Computed density of states near the Fermi level and Fermi velocity for crystals of three elements

In Elk, with LDA, the density of states near the Fermi level and Fermi velocity were calculated for 7 crystals of three elements, and the table reports the results. The crystal structures had been relaxed with r2SCAN before these calculations. The column of mean atomic mass needs no calculation, since it follows from the formula.

```
crystal,DOS within 0.2 eV of the Fermi level (states/eV per atom),mean atomic mass (u),mean Fermi velocity (×10⁵ m/s)
LiMg2Hg (Heusler),0.255,64.0,11.104
TiTaSi2 (P4/mmm),0.615,71.2,3.952
YCdAu2 (Heusler),0.533,148.8,7.300
TiCo2Ir (P4/mmm),1.152,89.5,2.964
HfTaSi2 (P4/mmm),0.546,103.9,4.730
ZrTaSi2 (P4/mmm),0.552,82.1,4.362
AgAu2Sn (P4/mmm),0.277,155.1,10.045
```

The highest density of states near the Fermi level in the table belongs to TiCo2Ir (1.152 states/eV per atom), the lowest to LiMg2Hg (0.255 states/eV per atom). If the table is ordered by rising Fermi velocity, it is ordered by falling density of states near the Fermi level. Along the series TiTaSi2 0.615 states/eV per atom, ZrTaSi2 0.552 states/eV per atom, HfTaSi2 0.546 states/eV per atom, where one element moves down its group, the density of states near the Fermi level falls at each step.